### Data set on point defects in crystals that contain nitrogen: maximum gap near the Fermi level and maximum atomic spin moment

For 7 point defects in crystals that contain nitrogen, the maximum gap near the Fermi level and maximum atomic spin moment were computed with HISS using the unnamed code, and the results are collected in the following table. The geometries were taken from an earlier relaxation with r2SCAN.

```
crystal     crystal structure                                      defect  max. gap near the Fermi level (eV)  max. spin moment of an atom (μB)
MgSiN2                 Pna2_1                   B-doped, cell of 32 atoms                                4.74                               0.5
Si3N4                    P31c                  Zn-doped, cell of 28 atoms                                4.69                               0.6
AlN                  wurtzite    far pair of Na dopants, cell of 48 atoms                                2.85                               0.7
Mg3BN3                 P4/mmm  Mg vacancy (5-fold site), cell of 55 atoms                                1.78                               0.4
MgCN2                    R-3m    far pair of Ge dopants, cell of 64 atoms                                1.77                               0.1
Ba3ZnN2O               P4/mmm                  Ge-doped, cell of 28 atoms                                1.00                               0.2
SiGe3Sn2N8                R3m                Ge vacancy, cell of 27 atoms                                0.68                               0.7
```

Of the crystals listed, B-doped MgSiN2 has the largest maximum gap near the Fermi level, 4.74 eV, and the Ge vacancy in SiGe3Sn2N8 has the smallest maximum gap near the Fermi level, 0.68 eV. For the crystals listed here, the maximum gap near the Fermi level and the maximum atomic spin moment appear to be unrelated. The Mg vacancy in Mg3BN3 and MgCN2 (far pair of Ge dopants) have nearly the same maximum gap near the Fermi level (1.78 eV and 1.77 eV) but clearly different maximum atomic spin moments (0.4 μB and 0.1 μB).